Calculated values of maximum atomic spin moment and Fermi velocity for 8 crystals that contain europium follow. Method: PBE. Program: FLEUR. The mean atomic mass is not a calculated result. It follows from the formula.

| crystal | structure | mean atomic mass (u) | max. spin moment of an atom (μB) | mean Fermi velocity (×10⁵ m/s) |
|---|---|---|---|---|
| EuGeN2 | P3m1 | 63.2 | 6.408 | 0.92 |
| EuSnN2 | P3m1 | 74.7 | 6.463 | 0.86 |
| EuSnAsN | P3m1 | 89.9 | 6.689 | 2.23 |
| EuSnSbN | P3m1 | 101.6 | 6.699 | 3.42 |
| EuCdTeS | R3m | 106.0 | 6.785 | 1.24 |
| EuMg | CsCl type | 88.1 | 6.803 | 2.65 |
| SrEuTeSe | R3m | 111.5 | 6.812 | 1.29 |
| EuTe | rock salt | 139.8 | 6.820 | 1.50 |

- In most cases, the maximum atomic spin moment is larger where the mean atomic mass is higher.
- EuSnSbN has a higher mean atomic mass than EuMg (101.6 u against 88.1 u). Its maximum atomic spin moment is nevertheless smaller: 6.699 μB against 6.803 μB.
- The mean maximum atomic spin moment is 6.565 μB among the 4 crystals that contain nitrogen and 6.805 μB among the others.